Minimum direct gaps for a set of crystals of space group P4_2/mnm

For 9 crystals of space group P4_2/mnm I calculated the minimum direct gaps with PBEsol, running the calculations in FLEUR. The table lists the results. All structures come from an earlier relaxation with r2SCAN, and I used them as they were. Note on the mean atomic mass: it is derived from the formula, not from the calculations.

| crystal | mean atomic mass (u) | minimum direct gap (eV) |
|---|---|---|
| Ga3Ru | 78 | 0.703 |
| AlAs | 51 | 1.535 |
| InP | 73 | 0.636 |
| AlN | 20 | 3.832 |
| AlP | 29 | 1.744 |
| GaN | 42 | 1.871 |
| Ta2ZnO6 | 58 | 2.838 |
| AlSb | 74 | 0.965 |
| Ga3Fe | 66 | 0.645 |

The minimum direct gap and the mean atomic mass tend to run against each other: where the minimum direct gap is larger, the mean atomic mass is mostly lower. Compare Ga3Ru with InP. With 0.703 eV against 0.636 eV, Ga3Ru has a larger minimum direct gap, yet its mean atomic mass of 78 u is higher than the 73 u of InP. In this table AlN reaches the largest minimum direct gap, 3.832 eV, while InP has the smallest minimum direct gap, 0.636 eV. I see a steady fall of the minimum direct gap along AlN 3.832 eV, AlP 1.744 eV, AlAs 1.535 eV, AlSb 0.965 eV, where a single element moves down a group.